## The maximum atomic spin moment and band gap of films that contain oxygen

For 7 films that contain oxygen, the following table gives the maximum atomic spin moment and band gap. All values were calculated with HSE03, using the unnamed plane-wave code. The geometries were not relaxed with the method used here but beforehand with PBEsol.

| crystal | crystal structure | film | max. spin moment of an atom (μB) | band gap (eV) |
|---|---|---|---|---|
| Zn2CuPbO4(110) | – | 8 Å, Pb at the surface | 0.619 | 1.55 |
| Li10V3Al5Co2O20(100) | – | 10 Å, Co at the surface | 2.461 | 0.38 |
| Zn2CuGeO4(110) | – | 8 Å, Ge at the surface | 0.705 | 2.34 |
| Ti3SeO5(110) | – | 10 Å, Se at the surface | 0.309 | 0.00 |
| Li2VAlO4(100) | – | 10 Å, V at the surface | 1.471 | 2.65 |
| Nb2VWO8(010) | Cmm2 | 3.4 Å | 1.938 | 0.00 |
| MgZn2CuO4(110) | – | 8 Å, Mg at the surface | 0.702 | 2.78 |

Ordering the crystals by maximum atomic spin moment does not bring any evident order to their band gap. The maximum atomic spin moment ranges from 0.309 μB for Ti3SeO5(110) to 2.461 μB for Li10V3Al5Co2O20(100). Averaged over the 3 crystals that contain vanadium, the maximum atomic spin moment is 1.957 μB. Over the remaining crystals it is 0.584 μB.